## Crystals of space group P3m1 that contain copper: Young's modulus and bulk modulus

The Young's modulus and bulk modulus in this table come from PET-OMat-S calculations in UPET and cover 9 crystals of space group P3m1 that contain copper. The mean atomic mass column comes from the chemical formula alone.

| crystal | Young's modulus (GPa) | mean atomic mass (u) | bulk modulus (GPa) |
|---|---|---|---|
| ZnCuS2 | 61.63 | 48.3 | 73.5 |
| In2Cu2Au | 65.94 | 110.7 | 81.6 |
| ZnCd2CuO4 | 55.39 | 52.2 | 100.5 |
| Ti2Al9Ni2Cu2 | 138.45 | 38.9 | 103.6 |
| Zn3Cd2CuO6 | 76.73 | 48.4 | 110.3 |
| MgCdCu2O4 | 70.85 | 41.0 | 111.3 |
| CuAuPd2 | 116.37 | 118.3 | 151.1 |
| Co2NiCu | 204.74 | 60.0 | 174.7 |
| NiCuRu | 238.94 | 74.4 | 198.0 |

The highest bulk modulus in the table belongs to NiCuRu (198.0 GPa), the lowest to ZnCuS2 (73.5 GPa). On the whole, Young's modulus rises with bulk modulus in this table, with some exceptions.

One case against the trend: for MgCdCu2O4 the bulk modulus is 111.3 GPa and the Young's modulus is 70.85 GPa, for Ti2Al9Ni2Cu2 the bulk modulus is 103.6 GPa and the Young's modulus is 138.45 GPa. The higher bulk modulus here comes with the lower Young's modulus. The 3 crystals that contain nickel have a mean bulk modulus of 158.8 GPa. The others average 104.7 GPa.